UPET 0.3.1 calculations at the PET-OMAD-S level provide the elastic constant C44, elastic constant C12, maximum zone-centre phonon frequency without LO shift and longitudinal speed of sound listed here for 11 crystals that contain cadmium.

| crystal | structure | C44 (GPa) | C12 (GPa) | max. phonon at Γ, no LO shift (cm⁻¹) | longitudinal speed of sound (km/s) |
|---|---|---|---|---|---|
| HgCdTe2 | P-4m2 | 17 | 24.0 | 146 | 2.8 |
| Cd2HgTe2Se | P3m1 | 12 | 34.3 | 165 | 3.1 |
| HgCdSe2 | R3m | 13 | 41.0 | 180 | 3.2 |
| Cd2HgSe3 | I-4m2 | 22 | 32.2 | 181 | 3.3 |
| TlCd2AgSe4 | I-42m | 23 | 43.2 | 189 | 3.3 |
| CdPb3S4 | R-3m | 35 | 44.7 | 235 | 3.5 |
| CdBi2S4 | I-42d | 18 | 28.8 | 299 | 3.5 |
| BaCd2As2 | P-3m1 | 24 | 28.2 | 161 | 3.6 |
| MgCd2Se3 | P3m1 | 12 | 40.9 | 282 | 3.7 |
| MgCdHgS3 | P3m1 | 13 | 48.1 | 344 | 4.0 |
| Zn2Cd3Se2S3 | R3m | 17 | 45.5 | 325 | 4.2 |

The table shows a tendency for a higher elastic constant C12 to go along with a higher maximum zone-centre phonon frequency without LO shift. Compared with CdBi2S4, HgCdSe2 has the higher elastic constant C12 (41.0 GPa against 28.8 GPa), yet its maximum zone-centre phonon frequency without LO shift, at 180 cm⁻¹ against 299 cm⁻¹, is lower. Elastic constant C12 ranges from 24.0 GPa for HgCdTe2 to 48.1 GPa for MgCdHgS3.